For 11 crystals of space group P4/mmm that contain ruthenium the transverse speed of sound, elastic constant C33 and elastic constant C44 were computed with PBEsol, using VASP, and the results are listed below.

| crystal | transverse speed of sound (km/s) | C33 (GPa) | C44 (GPa) |
|---|---|---|---|
| Nb2CuRu | 2.365 | 243 | 75.03 |
| Nb3AlRu2 | 2.905 | 249 | 82.00 |
| Ta3GaRu2 | 2.285 | 273 | 70.10 |
| Ta2NbRu3 | 2.449 | 349 | 75.78 |
| Ti3Ru2W | 3.134 | 364 | 93.54 |
| TiNbAl2Ru4 | 3.536 | 388 | 110.73 |
| NbCoRu2 | 3.496 | 389 | 187.57 |
| AlRu2Mo | 3.280 | 390 | 126.80 |
| NiRu2Si2Ge | 3.096 | 400 | 75.48 |
| Co2RuMo | 3.918 | 466 | 216.47 |
| CoRu2W | 3.506 | 470 | 234.66 |

At the top end of the elastic constant C33 column sits CoRu2W with 470 GPa. At the bottom end sits Nb2CuRu with 243 GPa. The transverse speed of sound and the elastic constant C33 broadly move together here. A higher transverse speed of sound usually means a higher elastic constant C33, though not in every case. TiNbAl2Ru4 goes against this. Its transverse speed of sound is higher than that of NiRu2Si2Ge (3.536 km/s against 3.096 km/s), yet its elastic constant C33 is lower (388 GPa against 400 GPa). The mean elastic constant C33 is 442 GPa for the 3 crystals that contain cobalt and 332 GPa for all the others.